The table below lists the volume per atom, minimum optical phonon frequency, maximum zone-centre phonon frequency without LO shift and density of 11 crystals of space group R3m, calculated with PET-OMat-S in UPET.

```
crystal     volume per atom (Å³)  min. optical phonon at Γ (cm⁻¹)  max. phonon at Γ, no LO shift (cm⁻¹)  density (g/cm³)
In5B2As3P4                  23.4                            28.13                                   602              4.8
GdYPt2Sn2                   24.9                            43.16                                   150              9.7
Si5Ge2C3                    13.9                           -29.91                                   807              3.8
Co3Sn2SeS                   16.3                            96.25                                   414              7.7
Zn7Te5Se2                   27.9                            22.42                                   215              5.3
Si3Pb5                      33.8                           -26.16                                   270              6.9
MgSnAs2                     28.7                            44.78                                   304              4.2
MgHgTe2                     35.7                            27.45                                   235              5.6
Ta3VWC5                     10.7                            64.48                                   656             13.0
CdNiSe2                     23.8                            45.06                                   226              5.7
ZnHgS2                      23.4                            41.51                                   306              5.9
```

In general, a higher maximum zone-centre phonon frequency without LO shift goes with a smaller volume per atom in this table, though not in every case. This does not hold for Si3Pb5 and GdYPt2Sn2. The maximum zone-centre phonon frequency without LO shift of Si3Pb5 is higher (270 cm⁻¹ against 150 cm⁻¹), while its volume per atom is larger (33.8 Å³ against 24.9 Å³). In the data for MgSnAs2 and CdNiSe2, too, the tendency does not hold. The maximum zone-centre phonon frequency without LO shift is higher for MgSnAs2 (304 cm⁻¹) than for CdNiSe2 (226 cm⁻¹), yet the volume per atom of MgSnAs2 is larger, with 28.7 Å³ against 23.8 Å³. Imaginary phonon frequencies appear in the table as negative values, and their presence means that the structure is not stable in this form.